## Computed distance to the site's neighbours and change in volume per atom of point defects in crystals that contain iron

Given below: distance to the site's neighbours and change in volume per atom of 16 point defects in crystals that contain iron. All values were calculated with CHGNet 0.3.0, using the chgnet package.

```
crystal,crystal structure,defect,mean distance to neighbours (Å),change in volume (%)
Ga3Fe,P4_2/mnm,25% Mn,2.487,-0.5
InFeO3,R32,"Co-doped, cell of 40 atoms",2.130,-0.1
Fe2P,P-62m,5.56% Ni,2.693,0.2
FeNiPt,P3m1,25% Ga,2.651,-0.8
FeB4,Pnnm,6.25% P,1.935,6.5
Fe9Co7,Pm-3m,11.1% Mn,2.449,-0.8
AlFeBi2O6,R3,"Ti-doped, cell of 40 atoms",2.054,-1.6
FeH4Cl2O2,C2/m,12.5% N,1.025,-0.1
FeCo2Si,Heusler,"Cu-doped, cell of 32 atoms",2.504,0.2
Fe3CoNi8,Pmmm,12.5% Al,2.520,2.0
GaFe3,Cu3Au type,"Cd-doped, cell of 32 atoms",2.682,2.1
LaFe4P12,Im-3,25% Ru,2.378,2.6
Fe,bcc,12.5% Zn,2.492,3.2
Fe2NiPd,P4/mmm,12.5% Co,2.605,0.1
FePt3,P4/mmm,"Cu-doped, cell of 32 atoms",2.733,-0.5
BiFeO3,R3c,"Ni-doped, cell of 30 atoms",2.102,-0.5
```

The change in volume per atom is largest for FeB4 with 6.25% P (6.5 %) and smallest for Ti-doped AlFeBi2O6 (−1.6 %). In this table, distance to the site's neighbours and change in volume per atom show no clear relation. Fe9Co7 with 11.1% Mn and Fe with 12.5% Zn have nearly the same distance to the site's neighbours (2.449 Å and 2.492 Å) but clearly different changes in volume per atom: −0.8 % and 3.2 %.